Computed band gaps for a set of crystals of space group Pm that contain nitrogen

Using VASP 6.6.1 at the HSEsol level, the band gaps were computed for 13 crystals of space group Pm that contain nitrogen, and the table below reports them. The geometries entering the workflow had already been relaxed using r2SCAN, not the method of the property calculations. The mean atomic mass is not a calculated result. It follows directly from the chemical formula.

| crystal | mean atomic mass (u) | band gap (eV) |
|---|---|---|
| HfGeSn4N8 | 59.86 | 1.7 |
| SiGe5N8 | 35.95 | 4.1 |
| ScAl3Ga4N8 | 32.30 | 4.0 |
| HfTiMo2N2 | 74.38 | 0.0 |
| YScAlGaN4 | 35.82 | 2.9 |
| ZnGa2SnN4 | 47.45 | 1.4 |
| AlGa2InPN3 | 44.28 | 0.6 |
| La2Lu2N3F3 | 72.68 | 2.2 |
| Al2GaInN4 | 36.82 | 2.9 |
| Y2ScGaN4 | 43.56 | 2.7 |
| ScAl2GaN4 | 28.08 | 4.5 |
| ZnIn2SnN4 | 58.72 | 0.5 |
| Y2Sc3In3N8 | 48.07 | 1.8 |

Comparing the columns shows that a lower mean atomic mass mostly accompanies a larger band gap, even if the pattern has exceptions. A counterexample appears with La2Lu2N3F3 and AlGa2InPN3: with 2.2 eV against 0.6 eV, La2Lu2N3F3 has the larger band gap, and still its mean atomic mass is higher, at 72.68 u compared with 44.28 u. Among all entries, ScAl2GaN4 shows the largest band gap and HfTiMo2N2 the smallest band gap, with values of 4.5 eV and 0.0 eV respectively. Calculations of this kind do not show whether all of these crystals can be made, and some of them exist only on paper.